Here are 9 crystals that contain niobium. For each I give the formation energy, volume per atom, density and density of states near the Fermi level as I calculated them at the r2SCAN level with the unnamed plane-wave code.

```json
[
  {"crystal": "NbCr2CN2 (P3m1)", "formation energy (eV/atom)": -0.434, "volume per atom (Å³)": 9.10, "density (g/cm³)": 7.21, "DOS within 0.2 eV of the Fermi level (states/eV per atom)": 0.34},
  {"crystal": "Zr3NbN4 (Cmmm)", "formation energy (eV/atom)": -1.738, "volume per atom (Å³)": 11.71, "density (g/cm³)": 7.49, "DOS within 0.2 eV of the Fermi level (states/eV per atom)": 0.38},
  {"crystal": "NbV3Si4 (Pmmm)", "formation energy (eV/atom)": -0.305, "volume per atom (Å³)": 13.48, "density (g/cm³)": 5.51, "DOS within 0.2 eV of the Fermi level (states/eV per atom)": 0.63},
  {"crystal": "Nb4Sn3 (I4/mmm)", "formation energy (eV/atom)": -0.149, "volume per atom (Å³)": 19.62, "density (g/cm³)": 8.80, "DOS within 0.2 eV of the Fermi level (states/eV per atom)": 0.61},
  {"crystal": "TiNb2Al (P4/mmm)", "formation energy (eV/atom)": -0.136, "volume per atom (Å³)": 17.04, "density (g/cm³)": 6.35, "DOS within 0.2 eV of the Fermi level (states/eV per atom)": 1.04},
  {"crystal": "Ta2Nb3P5 (C2/m)", "formation energy (eV/atom)": -0.640, "volume per atom (Å³)": 16.29, "density (g/cm³)": 8.11, "DOS within 0.2 eV of the Fermi level (states/eV per atom)": 0.61},
  {"crystal": "HfNb3CN3 (Amm2)", "formation energy (eV/atom)": -1.246, "volume per atom (Å³)": 11.17, "density (g/cm³)": 9.50, "DOS within 0.2 eV of the Fermi level (states/eV per atom)": 0.28},
  {"crystal": "ZrHf2NbN4 (P4/mmm)", "formation energy (eV/atom)": -1.707, "volume per atom (Å³)": 11.52, "density (g/cm³)": 10.76, "DOS within 0.2 eV of the Fermi level (states/eV per atom)": 0.34},
  {"crystal": "ZrNb3C4 (R-3m)", "formation energy (eV/atom)": -0.798, "volume per atom (Å³)": 11.66, "density (g/cm³)": 7.44, "DOS within 0.2 eV of the Fermi level (states/eV per atom)": 0.31}
]
```

I see a general trend: a higher density of states near the Fermi level usually comes with a larger volume per atom. I'd point out NbCr2CN2 and ZrNb3C4 as a counterexample. NbCr2CN2 has a density of states near the Fermi level of 0.34 states/eV per atom and ZrNb3C4 one of 0.31 states/eV per atom, while their volumes per atom are 9.10 Å³ and 11.66 Å³, so the volume per atom of NbCr2CN2 is smaller.